### Table of ionisation energy and minimum direct gap for films with (100) faces

For 7 films with (100) faces we give the ionisation energy and minimum direct gap. All values were computed with HSE06 using the unnamed plane-wave code. The geometries used here come from relaxations with PBEsol.

```json
[
  {"crystal": "SrTiO3(100)", "crystal structure": "I4/mcm", "film": "8.2 Å", "ionisation energy (eV)": 7.2, "minimum direct gap (eV)": 4.016},
  {"crystal": "AlIn2Sb2As(100)", "crystal structure": "Imm2", "film": "4.4 Å", "ionisation energy (eV)": 5.4, "minimum direct gap (eV)": 1.916},
  {"crystal": "Na3LiAgBr2Cl3(100)", "crystal structure": "Imm2", "film": "6.0 Å", "ionisation energy (eV)": 5.9, "minimum direct gap (eV)": 2.955},
  {"crystal": "SrCaTi2O6(100)", "crystal structure": "I-42m", "film": "8.1 Å", "ionisation energy (eV)": 7.2, "minimum direct gap (eV)": 4.042},
  {"crystal": "Sc4AlN5(100)", "crystal structure": "I4/m", "film": "13.9 Å", "ionisation energy (eV)": 4.2, "minimum direct gap (eV)": 1.866},
  {"crystal": "La5As4P(100)", "crystal structure": "Immm", "film": "8.6 Å", "ionisation energy (eV)": 3.6, "minimum direct gap (eV)": 0.472},
  {"crystal": "In2CuAgS4(100)", "crystal structure": "I-4", "film": "5.6 Å", "ionisation energy (eV)": 5.7, "minimum direct gap (eV)": 1.718}
]
```

Of all the entries, SrCaTi2O6(100) has the largest minimum direct gap, at 4.042 eV. The smallest is that of La5As4P(100), at 0.472 eV. Crystals with a larger minimum direct gap mostly have a higher ionisation energy as well. AlIn2Sb2As(100) and In2CuAgS4(100) go against this: AlIn2Sb2As(100) has the larger minimum direct gap (1.916 eV against 1.718 eV), yet its ionisation energy is lower (5.4 eV against 5.7 eV).